The following table lists 7 crystals that contain zirconium together with their density of states near the Fermi level and Fermi velocity, values that were obtained from LDA calculations carried out in FLEUR MaX-R8.1. The geometries were not relaxed anew here, but taken from an earlier relaxation with PBE. The mean atomic mass listed in the table is not a result of the calculations but follows directly from the chemical formula.

```
crystal           mean atomic mass (u)  DOS within 0.2 eV of the Fermi level (states/eV per atom)  mean Fermi velocity (×10⁵ m/s)
ZrInCoAu (P4mm)                    115                                                       0.62                            3.60
ZrMoCN (P3m1)                       53                                                       0.73                            3.10
ZrHfC2 (R-3m)                       73                                                       0.15                            5.86
ZrZn3 (Fm-3m)                       72                                                       0.33                            5.06
ZrHfSi2 (P4/mmm)                    81                                                       0.25                            3.83
ZrInNiAu (P4mm)                    115                                                       0.44                            5.39
ZrNbN2 (P-6m2)                      53                                                       0.39                            4.20
```

The density of states near the Fermi level and the Fermi velocity tend to run in opposite directions here: a higher density of states near the Fermi level usually goes together with a lower Fermi velocity. ZrInNiAu runs against this tendency: its density of states near the Fermi level of 0.44 states/eV per atom is higher than that of ZrHfSi2 (0.25 states/eV per atom), yet its Fermi velocity, 5.39 ×10⁵ m/s, is higher than the 3.83 ×10⁵ m/s found for ZrHfSi2. Within this set, ZrMoCN has the highest density of states near the Fermi level, at 0.73 states/eV per atom, whereas ZrHfC2 has the lowest density of states near the Fermi level, at 0.15 states/eV per atom.